Defect formation energy, outward shift of the neighbours and maximum shift of a host atom of point defects in crystals that contain germanium

For 13 point defects in crystals that contain germanium, the defect formation energy, outward shift of the neighbours and maximum shift of a host atom given here were calculated with PBEsol, using GPAW.

| crystal | crystal structure | defect | defect formation energy (eV) | mean outward shift of neighbours (Å) | max. shift of a host atom (Å) |
|---|---|---|---|---|---|
| Si2GeSn | P-4m2 | Ge-on-Si antisite, cell of 32 atoms | −0.1 | 0.037 | 0.0 |
| Si2Ge5 | C2/m | Si vacancy (next to 3 Ge and 1 Si), cell of 27 atoms | 2.6 | −0.483 | 1.1 |
| Si4Ge3Sn2C3 | P3m1 | Sn-on-Si antisite (site 1 of 4), cell of 36 atoms | 0.9 | 0.176 | 0.2 |
| Si5Ge3 | Cm | Ge vacancy (site 1 of 3), cell of 31 atoms | 3.0 | −0.633 | 2.3 |
| Ge2TeSe | Cm | Te-on-Se antisite (site 2 of 3), cell of 36 atoms | 0.4 | 0.077 | 0.1 |
| Ge2PbC3 | P3m1 | Pb-on-Ge antisite (site 2 of 2), cell of 24 atoms | 1.8 | 0.149 | 0.2 |
| Si4GeC3 | Amm2 | Ge-on-C antisite (site 2 of 2), cell of 32 atoms | 1.2 | 0.322 | 0.3 |
| Si6Ge7Sn | R3 | Si vacancy (site 1 of 2), cell of 27 atoms | 2.5 | −0.342 | 0.6 |
| Si7GeSn4 | Pm | Si vacancy (site 5 of 7), cell of 23 atoms | 1.6 | −0.375 | 0.5 |
| Ge3C | R3m | Ge-on-C antisite, cell of 28 atoms | 0.3 | 0.322 | 0.4 |
| Ge3Sn3N8 | P-6 | N vacancy (next to 2 Ge and 1 Sn), cell of 27 atoms | 1.6 | −0.146 | 0.5 |
| SiGe11 | Cm | Si-on-Ge antisite (site 3 of 11), cell of 36 atoms | 0.0 | −0.041 | 0.0 |
| SiGe | Imm2 | Ge vacancy (site 2 of 5), cell of 29 atoms | 2.8 | −0.633 | 2.2 |

For most pairs of crystals in the table, the one with the higher defect formation energy also has the larger maximum shift of a host atom. The Pb-on-Ge antisite in Ge2PbC3 and the Ge-on-C antisite in Ge3C illustrate that the relation is not strict: the Pb-on-Ge antisite in Ge2PbC3 has the higher defect formation energy of the two (1.8 eV against 0.3 eV), yet the smaller maximum shift of a host atom (0.2 Å against 0.4 Å). The highest defect formation energy in the table belongs to the Ge vacancy in Si5Ge3 (3.0 eV), the lowest to the Ge-on-Si antisite in Si2GeSn (−0.1 eV).